We computed density of states near the Fermi level and substitution energy with PBEsol in GPAW for 15 vanadium-doped crystals, and the table gives the results.

```
crystal    crystal structure                                                               defect  DOS within 0.4 eV of the Fermi level (states/eV per atom)  substitution energy (eV)
ZrWC2                   R-3m                                            V-doped, cell of 28 atoms                                                       0.36                       1.8
ZrTaC2                 P-3m1                                            V-doped, cell of 36 atoms                                                       0.29                       1.5
MgTaZnRe               F-43m                                            V-doped, cell of 32 atoms                                                       0.63                       1.0
TiNiSi2               P4/mmm                                            V-doped, cell of 32 atoms                                                       0.53                       0.7
TaNb2C3                P-3m1                                            V-doped, cell of 24 atoms                                                       0.36                       0.7
TaNb3C4                 Pmm2                                            V-doped, cell of 32 atoms                                                       0.25                       0.6
NbS2                       –                                     V-doped, sheet, cell of 36 atoms                                                       0.51                       0.6
TaNb2N3                P-6m2  V-doped, +1.5% biaxial strain in the (0001) plane, cell of 24 atoms                                                       0.16                       0.6
TaNbC2                 P-6m2                                            V-doped, cell of 36 atoms                                                       0.75                       0.5
Nb2MoN3                P-6m2                                            V-doped, cell of 24 atoms                                                       0.32                       0.1
WSi2                  I4/mmm     V-doped, +2% biaxial strain in the (001) plane, cell of 27 atoms                                                       0.19                      -0.2
Cr3Ga                  Pm-3n                                            V-doped, cell of 32 atoms                                                       0.64                      -0.3
W4Mo                    R-3m                                            V-doped, cell of 35 atoms                                                       0.50                      -0.4
TiAl2W3C2               P3m1                                            V-doped, cell of 32 atoms                                                       0.46                      -1.3
RhIrO4                  Cmmm                                            V-doped, cell of 24 atoms                                                       0.48                      -4.5
```

Sorting the table by substitution energy does not bring the density of states near the Fermi level into any clear order. Of all entries, V-doped TaNbC2 has the highest density of states near the Fermi level, at 0.75 states/eV per atom, and V-doped TaNb2N3 the lowest, at 0.16 states/eV per atom. We treat neutral defects only, with energies given for exchange of atoms with the pure elements.